Volume per atom and band gap across a set of crystals that contain oxygen

The table lists volume per atom and band gap for 9 crystals that contain oxygen. All values were calculated with WC in SIESTA 5.4.2.

```
crystal             volume per atom (Å³)  band gap (eV)
Au2IO3 (R-3m)                      16.96           0.00
GaCuO2 (R3m)                       12.00           0.00
NbSnPb2O6 (I4/m)                   13.99           0.00
Nb3N2O3 (Cmc2_1)                   12.99           0.00
Sr3TiNb2O9 (P-3m1)                 12.65           0.00
HfZn2SnO6 (R3)                     11.49           2.55
Zr2TiGeO8 (I-4)                    10.59           3.13
LaY2ScO6 (P3m1)                    13.41           3.54
SiO2 (P6_222)                      13.80           5.68
```

Knowing the volume per atom of a crystal in this table says little about its band gap. For NbSnPb2O6 the volume per atom is 13.99 Å³, and for SiO2 it is 13.80 Å³. These are close. The band gap is 0.00 eV and 5.68 eV, which is a clear difference. For Au2IO3, the volume per atom is 16.96 Å³. No other crystal in the table reaches this value. At the other end, Zr2TiGeO8 has the smallest volume per atom, 10.59 Å³.